The data set covers 6 point defects in crystals that contain zinc. For each crystal it gives maximum atomic spin moment and gap between filled and empty levels, calculated with PBE0@PBE using GPAW. The structures used here come from an earlier relaxation with r2SCAN.

```
crystal    crystal structure                                      defect  max. spin moment of an atom (μB)  gap between filled and empty levels (eV)
MgZnSe2                 P3m1                  In-doped, cell of 36 atoms                              0.09                                     0.427
ZnAl2Se4                 I-4  Al vacancy (site 1 of 2), cell of 34 atoms                              0.20                                     1.920
ZnH8Br2N4               C2/m                  Si-doped, cell of 30 atoms                              0.21                                     2.222
Zn3Al2S6                  R3                  As-doped, cell of 33 atoms                              0.28                                     2.361
MgZnO2                    Pm                   N-doped, cell of 32 atoms                              0.24                                     2.739
Mg7ZnO8                 Cmmm                                    7.14% Au                              0.49                                     2.765
```

The maximum atomic spin moments mostly follow the gaps between filled and empty levels. A crystal with a larger gap between filled and empty levels usually has a larger maximum atomic spin moment. N-doped MgZnO2 and As-doped Zn3Al2S6 are one exception to this. The gap between filled and empty levels of N-doped MgZnO2 is larger (2.739 eV against 2.361 eV). Its maximum atomic spin moment is smaller (0.24 μB against 0.28 μB). N-doped MgZnO2 and Mg7ZnO8 with 7.14% Au have nearly the same gap between filled and empty levels, 2.739 eV and 2.765 eV. Their maximum atomic spin moments differ clearly, at 0.24 μB and 0.49 μB.